## Calculated transverse speed of sound, longitudinal speed of sound, bulk modulus and density of crystals that contain zirconium

The transverse speed of sound, longitudinal speed of sound, bulk modulus and density in this table belong to 9 crystals that contain zirconium and result from calculations with MACE-MPA-0+D3(BJ) in MACE.

```json
[
  {"crystal": "ZrTi5N4O6 (Cm)", "transverse speed of sound (km/s)": 4.15, "longitudinal speed of sound (km/s)": 7.9, "bulk modulus (GPa)": 163.07, "density (g/cm³)": 4.17},
  {"crystal": "ZrZnAl2N4 (Pm)", "transverse speed of sound (km/s)": 3.91, "longitudinal speed of sound (km/s)": 7.6, "bulk modulus (GPa)": 169.88, "density (g/cm³)": 4.61},
  {"crystal": "Ca2ZrPbO6 (P4/mmm)", "transverse speed of sound (km/s)": 3.49, "longitudinal speed of sound (km/s)": 6.6, "bulk modulus (GPa)": 145.56, "density (g/cm³)": 5.39},
  {"crystal": "BaSr2ZrTi2O9 (P-3m1)", "transverse speed of sound (km/s)": 4.27, "longitudinal speed of sound (km/s)": 7.4, "bulk modulus (GPa)": 169.46, "density (g/cm³)": 5.45},
  {"crystal": "Ba2Zr3HfSn2O12 (Cm)", "transverse speed of sound (km/s)": 3.24, "longitudinal speed of sound (km/s)": 6.0, "bulk modulus (GPa)": 143.09, "density (g/cm³)": 6.41},
  {"crystal": "Ba2ZrPdO6 (Fm-3m)", "transverse speed of sound (km/s)": 3.27, "longitudinal speed of sound (km/s)": 5.9, "bulk modulus (GPa)": 141.12, "density (g/cm³)": 6.71},
  {"crystal": "ZrTiNi2Ge2 (P-4m2)", "transverse speed of sound (km/s)": 3.25, "longitudinal speed of sound (km/s)": 6.0, "bulk modulus (GPa)": 155.23, "density (g/cm³)": 7.15},
  {"crystal": "Zr3Hf3S2N6O (Cm)", "transverse speed of sound (km/s)": 2.88, "longitudinal speed of sound (km/s)": 5.6, "bulk modulus (GPa)": 168.07, "density (g/cm³)": 8.11},
  {"crystal": "ZrHf5Si2O16 (I-4m2)", "transverse speed of sound (km/s)": 3.29, "longitudinal speed of sound (km/s)": 6.6, "bulk modulus (GPa)": 243.96, "density (g/cm³)": 8.54}
]
```

The density ranges from 4.17 g/cm³ for ZrTi5N4O6 up to 8.54 g/cm³ for ZrHf5Si2O16. You can see a tendency for the longitudinal speed of sound to be lower where the density is higher. ZrHf5Si2O16 does not fit this tendency: its density is higher than that of Ba2ZrPdO6 (8.54 g/cm³ against 6.71 g/cm³), yet its longitudinal speed of sound is higher, 6.6 km/s against 5.9 km/s. The mean density is 7.69 g/cm³ for the 3 crystals that contain hafnium and 5.58 g/cm³ for the rest.

Calculations like these leave open whether every crystal in the list can be made, and some of them exist only on paper.